This table lists 10 films with (001) faces that contain aluminium with their mean nearest-neighbour distance and surface energy. All values were calculated with SevenNet-l3i5 in SevenNet 0.13.0.

<table>
<tr><th>crystal</th><th>crystal structure</th><th>film</th><th>mean nearest-neighbour distance (Å)</th><th>surface energy (J/m²)</th></tr>
<tr><td>Al(001)</td><td>fcc</td><td>8.0 Å</td><td>2.825</td><td>0.81</td></tr>
<tr><td>TiAl2(001)</td><td>I4_1/amd</td><td>12.1 Å</td><td>2.734</td><td>1.46</td></tr>
<tr><td>Ti3Al2Cu(001)</td><td>P2/m</td><td>13.6 Å</td><td>2.687</td><td>1.40</td></tr>
<tr><td>Al12Mo(001)</td><td>Im-3</td><td>3.8 Å</td><td>2.675</td><td>1.14</td></tr>
<tr><td>Al4Ni3(001)</td><td>C2/m</td><td>9.1 Å</td><td>2.379</td><td>1.54</td></tr>
<tr><td>AlCo(001)</td><td>P2_13</td><td>4.6 Å</td><td>2.349</td><td>1.78</td></tr>
<tr><td>NbAlO4(001)</td><td>C2/m</td><td>12.4 Å</td><td>1.883</td><td>0.68</td></tr>
<tr><td>Al2Ga2GeO8(001)</td><td>C2/m</td><td>22.9 Å</td><td>1.849</td><td>1.21</td></tr>
<tr><td>AlGaO3(001)</td><td>C2/m</td><td>22.2 Å</td><td>1.812</td><td>1.13</td></tr>
<tr><td>LiAlO2(001)</td><td>P4_12_12</td><td>9.4 Å</td><td>1.781</td><td>1.59</td></tr>
</table>

Of all entries, Al(001) has the largest mean nearest-neighbour distance (2.825 Å) and LiAlO2(001) the smallest (1.781 Å). Knowing the mean nearest-neighbour distance of a crystal here says little about its surface energy.